Volume per atom, density and formation energy, computed for crystals that contain germanium

Unnamed-code calculations with PBE supplied the volume per atom, density and formation energy of the 10 crystals that contain germanium tabulated below.

| crystal | volume per atom (Å³) | density (g/cm³) | formation energy (eV/atom) |
|---|---|---|---|
| Hf2SiGeO8 (Cmmm) | 10.864 | 7.46 | -2.64 |
| ZrGeO3 (cubic perovskite) | 14.091 | 4.99 | -2.03 |
| GeO2 (P6_422) | 16.861 | 3.43 | -1.52 |
| Hf2Ge2TeO (P4mm) | 18.594 | 9.61 | -0.85 |
| Pd3PtSi2Ge2 (Pm) | 15.918 | 9.33 | -0.51 |
| Pd3PtSiGe3 (Pm) | 16.291 | 9.69 | -0.49 |
| MoSiGe (Pmn2_1) | 15.135 | 7.19 | -0.30 |
| GeSn2 (I-4m2) | 32.255 | 5.32 | 0.04 |
| ZrSi4Ge5 (I-4m2) | 23.353 | 4.03 | 0.15 |
| SiGe2Sn3C2 (Cmm2) | 20.393 | 5.63 | 0.55 |

Crystals with a larger volume per atom tend to have a higher formation energy as well. Against the trend, GeO2 combines a larger volume per atom than MoSiGe (16.861 Å³ versus 15.135 Å³) with a lower formation energy (-1.52 eV/atom versus -0.30 eV/atom).

Calculations of this kind do not show whether all of these crystals can be made, and some exist only on paper.